For 9 films that contain iridium we calculated the surface energy and mean nearest-neighbour distance with PBEsol, using the unnamed code, and the results are collected in the following table.

```
crystal,crystal structure,film,surface energy (J/m²),mean nearest-neighbour distance (Å)
Ga3Ir(100),P4_2/mnm,16.2 Å,1.6,2.4393
IrSnSe(001),P2_1/c,8.9 Å,1.1,2.4698
IrRu(10-10),P-3m1,4.7 Å,3.0,2.5916
IrRuSi2(110),P4/mmm,6.3 Å,1.1,2.4838
VIr3(100),I4/mmm,3.8 Å,3.3,2.4412
IrGeP(010),Pmn2_1,10.8 Å,2.3,2.3175
Ir3W(10-10),P6_3/mmc,4.8 Å,3.3,2.6288
NiIrSn4(101),P4/mmm,3.6 Å,0.9,2.6609
NiIr2Si6(100),I4/mmm,3.9 Å,1.6,2.3358
```

Of the crystals in the table, NiIrSn4(101) has the largest mean nearest-neighbour distance, at 2.6609 Å, and IrGeP(010) has the smallest mean nearest-neighbour distance, at 2.3175 Å. We see no clear link between the mean nearest-neighbour distance and the surface energy among these crystals. A similar mean nearest-neighbour distance does not mean a similar surface energy: Ga3Ir(100) has 2.4393 Å and VIr3(100) has 2.4412 Å, but their surface energies are 1.6 J/m² and 3.3 J/m².